# Densities of states near the Fermi level in a set of crystals of two elements

Using GPAW 26.7.0 with revPBE, we calculated the densities of states near the Fermi level for 12 crystals of two elements. The table shows what came out. All structures used here had first been relaxed with PBEsol. Unlike the other columns, the mean atomic mass is not calculated here but taken from the formula.

| crystal | DOS within 0.2 eV of the Fermi level (states/eV per atom) | mean atomic mass (u) |
|---|---|---|
| HfTi (Pmm2) | 0.877 | 113.18 |
| Al4Pt3 (C2/m) | 0.369 | 99.02 |
| MoP2 (Cmc2_1) | 0.166 | 52.63 |
| NiSb2 (Pnnm) | 0.409 | 100.74 |
| FeSi (zinc blende) | 1.518 | 41.97 |
| V3Sn (Pm-3n) | 1.440 | 67.88 |
| V3Pt (Pm-3n) | 1.363 | 86.98 |
| Al4Rh (I4/m) | 0.359 | 42.17 |
| CuIr2 (I4/mcm) | 1.363 | 149.33 |
| VO2 (P4_2/mnm) | 0.470 | 27.65 |
| CoP (Pnma) | 0.492 | 44.95 |
| TiO (C2/m) | 0.386 | 31.93 |

FeSi has the highest density of states near the Fermi level here, 1.518 states/eV per atom, while MoP2 has the lowest density of states near the Fermi level, 0.166 states/eV per atom. For these crystals, the density of states near the Fermi level and the mean atomic mass seem to vary independently of each other.